Each of the 9 point defects in crystals that contain scandium below is given with its maximum gap near the Fermi level and change in volume per atom. These were calculated with LDA in CP2K.

| crystal | crystal structure | defect | max. gap near the Fermi level (eV) | change in volume (%) |
|---|---|---|---|---|
| YScO3 | R3c | 16.7% Cl | 3.93 | 14.444 |
| ScAlGa2N4 | P-42m | Ge-doped, cell of 32 atoms | 2.62 | -1.040 |
| Sc2Ge2Te5 | P-3m1 | As-doped, cell of 36 atoms | 0.35 | -1.906 |
| Sc3AlN4 | R-3m | 8.33% Cd | 0.54 | 1.099 |
| ScNiSb | half-Heusler | 12.5% Ag | 0.22 | 2.524 |
| ScGe2SbTe5 | P3m1 | 5% Cl | 0.24 | -0.501 |
| ScInN2 | P-3m1 | Sn-doped, cell of 36 atoms | 0.57 | -0.133 |
| ScGaN2 | R-3m | 25% Ca | 1.56 | 2.929 |
| YSc2InN4 | Pmm2 | 6.25% C, +2% biaxial strain in the (001) plane | 0.28 | 0.135 |

The change in volume per atom and the maximum gap near the Fermi level show no clear relation here.